## Mean nearest-neighbour distance, density, maximum zone-centre phonon frequency without LO shift and minimum optical phonon frequency for a set of crystals of space group P4/nmm

The table lists the mean nearest-neighbour distance, density, maximum zone-centre phonon frequency without LO shift and minimum optical phonon frequency of 11 crystals of space group P4/nmm, calculated with r2SCAN in VASP 6.6.1.

```
crystal   mean nearest-neighbour distance (Å)  density (g/cm³)  max. phonon at Γ, no LO shift (cm⁻¹)  min. optical phonon at Γ (cm⁻¹)
KMgP                                    2.885             2.10                                 348.6                           108.47
KCdSb                                   3.180             4.70                                 145.0                            26.31
CsCdP                                   3.016             5.08                                 244.4                            57.86
MgAgP                                   2.613             5.13                                 329.5                            51.17
SiSnSe                                  2.733             5.52                                 218.6                           -35.83
ScAg                                    2.902             6.23                                 209.2                           104.31
LaCuTeO                                 2.524             7.03                                 410.6                           -45.31
MoSiAs                                  2.562             7.16                                 442.0                           125.51
ZrAg                                    2.908             8.26                                 211.8                           125.05
ThAl2Au2                                2.698            11.24                                 338.5                            61.15
TaAg                                    2.793            13.53                                 161.4                           111.57
```

The largest mean nearest-neighbour distance belongs to KCdSb, at 3.180 Å, and the smallest mean nearest-neighbour distance to LaCuTeO, at 2.524 Å. Where the mean nearest-neighbour distance is larger, the maximum zone-centre phonon frequency without LO shift tends to be lower. CsCdP and TaAg go against it. Although the mean nearest-neighbour distance of CsCdP (3.016 Å) is larger than that of TaAg (2.793 Å), its maximum zone-centre phonon frequency without LO shift (244.4 cm⁻¹) is higher than the 161.4 cm⁻¹ of TaAg. In the table, a negative frequency stands for an imaginary one. An imaginary frequency means that the structure is not stable in this form.